**Calculated maximum atomic spin moment, degree of spin polarisation near the Fermi level and Fermi velocity of crystals of space group P-6m2**

The data set covers 12 crystals of space group P-6m2. For each of them it gives the maximum atomic spin moment, degree of spin polarisation near the Fermi level and Fermi velocity, calculated with r2SCAN using VASP. For the crystal structures, a prior relaxation with PBE was used.

```
crystal  max. spin moment of an atom (μB)  degree of spin polarisation (%)  mean Fermi velocity (×10⁵ m/s)
Co3Cu                                1.86                               71                            2.92
NdGaGe                               2.94                               63                            2.35
Ni2CuPt                              0.85                               62                            3.38
FeBC                                 2.86                               62                            4.46
CoCuPt2                              2.18                               57                            4.44
Mn2CdSb                              3.92                               53                            3.49
MnCo3                                3.13                               50                            3.04
Cr2AsP                               2.85                               41                            4.48
CoCuAg2                              2.10                               38                            6.51
Al2CoCu                              0.89                               19                            4.44
ZrCrN2                               3.19                               15                            4.73
Mn2BiSb                              3.83                                5                            5.71
```

Crystals with a higher degree of spin polarisation near the Fermi level mostly have a lower Fermi velocity, though not every pair follows this. For FeBC and MnCo3 the tendency is reversed: degree of spin polarisation near the Fermi level 62 % against 50 %, Fermi velocity 4.46 ×10⁵ m/s against 3.04 ×10⁵ m/s, so FeBC has the higher degree of spin polarisation near the Fermi level but the higher Fermi velocity. Cr2AsP and Al2CoCu form a further exception. The degree of spin polarisation near the Fermi level of Cr2AsP, 41 %, is higher than the 19 % of Al2CoCu, whereas the Fermi velocity of Cr2AsP, 4.48 ×10⁵ m/s, is higher than the 4.44 ×10⁵ m/s of Al2CoCu. The highest degree of spin polarisation near the Fermi level in the table belongs to Co3Cu, at 71 %, and the lowest to Mn2BiSb, at 5 %.